## Table of bulk modulus and volume per atom for crystals that contain titanium

Each row of the table is one of 15 crystals that contain titanium, with its bulk modulus and volume per atom as obtained from SevenNet-l3i5 calculations in SevenNet.

```
crystal,bulk modulus (GPa),volume per atom (Å³)
TiTaNbC3 (P-3m1),282,10.973
Ti3Sn2Sb2 (C2/m),65,22.531
Sr4TiRuO8 (Cmmm),125,14.046
Hf3TiO8 (Immm),212,12.211
TiGe2O6 (C2),22,16.348
HfTi2NbO8 (Cmmm),204,11.639
LuScTi2O7 (C2/c),132,13.908
HfTi3N4 (Pm-3m),274,10.219
Ti2TaMoSi4 (Pmm2),140,15.166
HfTiV2Si8 (Amm2),159,14.330
Ba2TiNbO6 (P4/mmm),156,13.778
Ti2Ga2GeSn (P4mm),84,17.974
TiPd7 (Fm-3m),191,15.364
TiVSi2Ge2 (F222),135,14.265
Ti3VMn4B4 (Amm2),269,9.970
```

In this table, a larger volume per atom mostly goes along with a lower bulk modulus. This does not hold for TiPd7 and LuScTi2O7. Although TiPd7 has the larger volume per atom of the two (15.364 Å³ against 13.908 Å³), its bulk modulus is higher, at 191 GPa against 132 GPa. At 282 GPa, the bulk modulus of TiTaNbC3 is the highest in this set, while TiGe2O6 has the lowest bulk modulus, 22 GPa. The 3 crystals that contain germanium have a mean bulk modulus of 80 GPa, against 184 GPa for the rest. These results do not tell whether every crystal listed can actually be made. Some are known only from calculations.